This table covers 9 crystals of space group I-42d that contain tellurium. For each it gives lattice parameter c, Poisson's ratio, transverse speed of sound and longitudinal speed of sound, as calculated with PBEsol using VASP 6.6.1.

| crystal | c (Å) | Poisson's ratio | transverse speed of sound (km/s) | longitudinal speed of sound (km/s) |
|---|---|---|---|---|
| B2TeC | 8.7074 | 0.177 | 4.917 | 7.9 |
| Be2TeSe | 10.7349 | 0.225 | 3.109 | 5.2 |
| GaCuTe2 | 11.9602 | 0.295 | 2.102 | 3.9 |
| Zn2TeSe | 11.6920 | 0.302 | 2.163 | 4.1 |
| LiGaTe2 | 11.7638 | 0.316 | 1.626 | 3.1 |
| LiAlTe2 | 11.7540 | 0.319 | 1.740 | 3.4 |
| ZnCdTe2 | 12.4747 | 0.329 | 1.772 | 3.5 |
| TlCuTe2 | 12.5645 | 0.335 | 1.548 | 3.1 |
| Cd2TeSe | 12.5693 | 0.357 | 1.596 | 3.4 |

The lattice parameter c is largest for Cd2TeSe (12.5693 Å) and smallest for B2TeC (8.7074 Å). A larger lattice parameter c goes with a higher Poisson's ratio in most cases here. This does not hold for GaCuTe2 and LiAlTe2. GaCuTe2 has the larger lattice parameter c of the two, 11.9602 Å against 11.7540 Å. Its Poisson's ratio of 0.295 is lower than the 0.319 of LiAlTe2.